## On the band gaps of crystals that contain sulfur

The table lists the band gaps of 8 crystals that contain sulfur, calculated with PBE in FLEUR. The structures entering these calculations are those obtained earlier by relaxation with r2SCAN. The mean atomic mass requires no calculation of the crystal. It follows from the formula alone.

```
crystal    structure  mean atomic mass (u)  band gap (eV)
NaS        CsCl type                 27.52           0.00
CdPb2SeS2     I4/mmm                111.65           0.00
ZnPbS2          P4mm                 84.17           0.00
LaS        rock salt                 85.48           0.00
InS           I4/mcm                 73.44           0.22
PtS         P4_2/mmc                113.57           0.47
GaCdS2Cl        P2/m                 56.34           0.73
Sr4SeS3        Pm-3m                 65.70           2.43
```

The mean atomic mass does not follow the band gap in any recognisable way within this table.